## Table of minimum direct gap and ionisation energy for films with (010) faces

For 7 films with (010) faces, we worked out the minimum direct gap and ionisation energy. The method was PBE+U, and the program was SIESTA. The table shows the values. Before these calculations, the structures had been relaxed with a different method, PBEsol.

<table>
<tr><th>crystal</th><th>crystal structure</th><th>film</th><th>minimum direct gap (eV)</th><th>ionisation energy (eV)</th></tr>
<tr><td>HfTiO4(010)</td><td>P2_12_12</td><td>10.1 Å</td><td>3.17</td><td>6.59</td></tr>
<tr><td>TiGeO4(010)</td><td>Cmmm</td><td>9.6 Å</td><td>1.12</td><td>7.28</td></tr>
<tr><td>V2O5(010)</td><td>Pmmn</td><td>11.5 Å</td><td>1.90</td><td>6.34</td></tr>
<tr><td>ZrTiO4(010)</td><td>P2_1/m</td><td>5.8 Å</td><td>4.24</td><td>7.36</td></tr>
<tr><td>ScIn2Cu3O6(010)</td><td>C2/m</td><td>14.8 Å</td><td>0.85</td><td>4.40</td></tr>
<tr><td>TiO2(010)</td><td>Pbca</td><td>4.6 Å</td><td>3.85</td><td>8.02</td></tr>
<tr><td>VTlO3(010)</td><td>Pbcm</td><td>21.9 Å</td><td>2.88</td><td>6.68</td></tr>
</table>

- The ionisation energy and the minimum direct gap tend to rise together. A crystal with a higher ionisation energy usually has a larger minimum direct gap too.
- An exception is TiGeO4(010). Its ionisation energy is higher than that of HfTiO4(010), at 7.28 eV against 6.59 eV. Its minimum direct gap is smaller, though, at 1.12 eV against 3.17 eV.
- 4 crystals in the table contain titanium. Their mean minimum direct gap is 3.10 eV. The other crystals have a mean minimum direct gap of 1.88 eV.